### Computed values of gap between filled and empty levels and maximum atomic spin moment for point defects in crystals that contain molybdenum

In the table that follows, 14 point defects in crystals that contain molybdenum are listed together with their gap between filled and empty levels and maximum atomic spin moment, as calculated with HSE06 in VASP. Prior to these calculations, the structures had been relaxed with rev-vdW-DF2.

| crystal | crystal structure | defect | gap between filled and empty levels (eV) | max. spin moment of an atom (μB) |
|---|---|---|---|---|
| MoS2 | P6_3/mmc | Mo-on-S antisite, cell of 24 atoms | 1.097 | 2.1 |
| MoSeS | P6_3mc | Mo-on-S antisite, cell of 24 atoms | 0.842 | 2.1 |
| WMoSe4 | P-6m2 | Mo-on-Se antisite (next to 3 W), cell of 24 atoms | 0.745 | 1.9 |
| Mo2TeSe3 | P3m1 | Mo-on-Se antisite (site 1 of 3), cell of 24 atoms | 0.742 | 2.0 |
| W3MoSe4S4 | Pmm2 | W-on-S antisite (next to 1 Mo and 2 W), cell of 24 atoms | 0.706 | 1.8 |
| WMoTe2Se2 | P3m1 | Mo-on-Te antisite (next to 3 Mo), cell of 24 atoms | 0.594 | 1.9 |
| MoTe2 | R3m | 8.33% Fe | 0.405 | 2.8 |
| WMoTe3S | P3m1 | Br-doped, +2.4% biaxial strain in the (0001) plane, cell of 24 atoms | 0.326 | 1.0 |
| WMoSe3S | P3m1 | W-on-Se antisite (site 2 of 3), cell of 24 atoms | 0.322 | 1.5 |
| WMoTe2S2 | P-6m2 | Cl-doped, cell of 24 atoms | 0.140 | 0.6 |
| WMoTeS3 | P3m1 | Mo-on-Te antisite, cell of 24 atoms | 0.031 | 1.8 |
| WMoTe3Se | P3m1 | Li interstitial, cell of 25 atoms | 0.000 | 0.5 |
| TaMo3Se3S5 | P3m1 | 11.1% In | 0.000 | 0.3 |
| MoTeSe | P-3m1 | Br-doped, +1.2% biaxial strain in the (0001) plane, cell of 24 atoms | 0.000 | 0.3 |

The maximum atomic spin moment tends to be larger where the gap between filled and empty levels is larger. An exception is provided by the Mo-on-Se antisite in WMoSe4 and MoTe2 with 8.33% Fe. The gap between filled and empty levels is larger for the Mo-on-Se antisite in WMoSe4, at 0.745 eV compared with 0.405 eV, yet the maximum atomic spin moment of the Mo-on-Se antisite in WMoSe4 is smaller, at 1.9 μB compared with 2.8 μB. A similar exception is presented by Br-doped WMoTe3S relative to the Mo-on-Te antisite in WMoTeS3. The gap between filled and empty levels of Br-doped WMoTe3S is larger (0.326 eV against 0.031 eV), while its maximum atomic spin moment is smaller, with 1.0 μB compared with 1.8 μB.